The table below collects the Fermi velocity and density of states near the Fermi level of 6 crystals of space group P3m1 that contain oxygen, all of which were calculated at the r2SCAN level with GPAW. The crystal structures used here had previously been relaxed with PBE. These calculations leave open whether each of the crystals can be made, and several of them have so far existed only on paper.

| crystal | mean Fermi velocity (×10⁵ m/s) | DOS within 0.2 eV of the Fermi level (states/eV per atom) |
|---|---|---|
| Mn2TeO | 3.49 | 0.46 |
| TaWCO | 2.05 | 0.77 |
| NbWCO | 2.03 | 0.81 |
| VWCO | 2.07 | 0.80 |
| WMoCO | 3.01 | 0.36 |
| InAgSO | 2.81 | 0.39 |

The highest density of states near the Fermi level in the set belongs to NbWCO (0.81 states/eV per atom), and the lowest to WMoCO (0.36 states/eV per atom). Taken together, the entries show the Fermi velocity falling as the density of states near the Fermi level grows in most cases, so that a higher density of states near the Fermi level mostly goes with a lower Fermi velocity. A counterexample is provided by Mn2TeO, whose density of states near the Fermi level is higher than that of WMoCO (0.46 states/eV per atom against 0.36 states/eV per atom) while its Fermi velocity is higher (3.49 ×10⁵ m/s against 3.01 ×10⁵ m/s).